Unnamed-code calculations with PBEsol give the distance to the site's neighbours and maximum gap near the Fermi level of the 9 point defects in crystals that contain silicon listed here.

| crystal | crystal structure | defect | mean distance to neighbours (Å) | max. gap near the Fermi level (eV) |
|---|---|---|---|---|
| Si3Ge5Sn2 | C2 | Ga-doped, cell of 30 atoms | 2.44 | 0.36 |
| Si7Ge | Cm | 2.38% Al | 2.43 | 0.39 |
| Ca3SiO | Imma | 25% S | 2.62 | 0.50 |
| Ni2SiO4 | spinel | Nb-doped, cell of 28 atoms | 1.87 | 0.71 |
| HfSiC2 | Cmc2_1 | Ga-doped, +1.5% biaxial strain in the (10-10) plane, cell of 32 atoms | 2.10 | 0.96 |
| SiO2 | rutile | 25% Se | 1.98 | 2.14 |
| SiGe3O8 | C2/m | Ga-doped, cell of 48 atoms | 1.94 | 2.18 |
| SrSiO3 | C2/c | In-doped, cell of 30 atoms | 2.03 | 3.69 |
| Si3N4 | I-43d | 4.17% Al | 1.85 | 3.90 |

- Ca3SiO with 25% S has the largest distance to the site's neighbours (2.62 Å), Si3N4 with 4.17% Al the smallest (1.85 Å).
- Where the distance to the site's neighbours is larger, the maximum gap near the Fermi level is usually smaller.
- The trend does not hold for In-doped SrSiO3 and Nb-doped Ni2SiO4: with a larger distance to the site's neighbours (2.03 Å against 1.87 Å), In-doped SrSiO3 has a larger maximum gap near the Fermi level (3.69 eV against 0.71 eV).
- Nb-doped Ni2SiO4 and Si3N4 with 4.17% Al have nearly the same distance to the site's neighbours (1.87 Å and 1.85 Å) but clearly different maximum gaps near the Fermi level (0.71 eV and 3.90 eV).